This table holds minimum direct gaps of 9 crystals of two elements. None of it is measured. I calculated everything with evGW0@PBEsol in VASP 6.6.1. The geometries come from an earlier r2SCAN+rVV10 relaxation. The mean atomic mass column comes straight from the formula.

```
crystal	mean atomic mass (u)	minimum direct gap (eV)
MoTe2 (P6_3/mmc)	117.0	1.40
GeH4 (P2_12_12_1)	15.3	9.17
GeH4 (C2/c)	15.3	3.01
MoSe2 (P6_3/mmc)	84.6	1.92
CO2 (Cmce)	14.7	11.58
CO2 (Pbcn)	14.7	10.87
Se2C (Pa-3)	56.7	4.61
MoS2 (P6_3/mmc)	53.4	2.23
CO2 (Pa-3)	14.7	11.09
```

The minimum direct gap and the mean atomic mass tend to move in opposite directions here. Compare Se2C and GeH4 (C2/c). The minimum direct gap of Se2C is larger (4.61 eV against 3.01 eV), but its mean atomic mass, 56.7 u, is higher than that of GeH4 (C2/c), 15.3 u.